**Data memo: transverse speed of sound and shear modulus of crystals that contain strontium**

This table collects transverse speed of sound and shear modulus for 19 crystals that contain strontium, all obtained from PBEsol calculations in Quantum ESPRESSO.

```
crystal                    transverse speed of sound (km/s)  shear modulus (GPa)
Sr3PbS4 (Pm-3m)                                       2.626                32.55
SrMoO3 (cubic perovskite)                             3.679                84.46
SrCrO3 (cubic perovskite)                             4.447               113.86
SrTiAl2O6 (P4/mmm)                                    5.133               127.30
Sr2CaAsBr3 (P4/mmm)                                   2.332                21.26
BaSrH4 (P4/mmm)                                       2.460                21.02
SrZnNF (P4/nmm)                                       2.281                28.86
Sr6SnPbO2 (Fm-3m)                                     2.641                38.51
SrCaCu4Si4 (Cmmm)                                     3.502                61.92
SrCaRu4P4 (Cmmm)                                      3.370                74.90
BaSr3Cl8 (Pm-3m)                                      2.062                14.10
Ba3SrS4 (Pm-3m)                                       2.549                27.55
BaSr3O4 (Pm-3m)                                       3.111                51.86
SrIF (P6_3/mmc)                                       2.119                22.93
SrMg2Sb2 (P-3m1)                                      2.528                27.31
BaSrCd4As4 (C2/m)                                     2.143                28.60
BaSrGe (half-Heusler)                                 1.645                11.44
SrCa2Te3 (P-3m1)                                      2.278                24.15
SrGaSiH (P3m1)                                        3.256                45.53
```

- The extremes of transverse speed of sound are 5.133 km/s for SrTiAl2O6 and 1.645 km/s for BaSrGe.
- Crystals with a higher shear modulus mostly have a higher transverse speed of sound as well.
- One exception is BaSrCd4As4 against BaSrH4: BaSrCd4As4 has the higher shear modulus (28.60 GPa against 21.02 GPa), yet its transverse speed of sound is lower (2.143 km/s against 2.460 km/s).
- The 5 crystals that contain oxygen have a mean transverse speed of sound of 3.802 km/s. The others average 2.511 km/s.